Films that contain tin: ionisation energy and electron affinity

The table below lists the ionisation energy and electron affinity of 10 films that contain tin, all of which I calculated with HSE06@PBE in GPAW. Before these calculations I relaxed the crystal structures with a different method, PBEsol.

| crystal | crystal structure | film | ionisation energy (eV) | electron affinity (eV) |
|---|---|---|---|---|
| SnO2(100) | rutile | 9.5 Å | 9.3 | 6.4 |
| SnSiO4(010) | Cmmm | 12.9 Å | 8.6 | 5.4 |
| Cs2SnI4Br2(110) | Imm2 | 19.8 Å | 6.3 | 5.1 |
| SrMoSnO6(11-20) | P312 | 10.7 Å | 8.2 | 4.8 |
| CdGeSnO4(010) | – | 10 Å, Ge at the surface | 6.8 | 4.5 |
| GeSnSeS(11-20) | R3m | 6.0 Å | 4.7 | 3.9 |
| GeSnTeS(11-20) | R3m | 4.1 Å | 5.2 | 3.6 |
| Mg3ZnSn2O6(100) | – | 13 Å, Sn at the surface | 5.5 | 3.2 |
| Si2Ge3Sn(100) | I-4m2 | 4.0 Å, H-capped | 5.0 | 2.9 |
| Si3Sn(11-20) | R3m | 4.0 Å, H-capped | 5.4 | 2.7 |

On the whole, the ionisation energy is higher where the electron affinity is larger. The tendency does not hold for GeSnSeS(11-20) and Si3Sn(11-20): with 3.9 eV the electron affinity of GeSnSeS(11-20) is larger than the 2.7 eV of Si3Sn(11-20), while the ionisation energy of GeSnSeS(11-20), 4.7 eV, is lower than that of Si3Sn(11-20), 5.4 eV. Averaged over the 5 crystals that contain oxygen, the ionisation energy comes to 7.7 eV, against 5.3 eV for the rest. Of the crystals listed, SnO2(100) has the highest ionisation energy, 9.3 eV, and GeSnSeS(11-20) the lowest, 4.7 eV.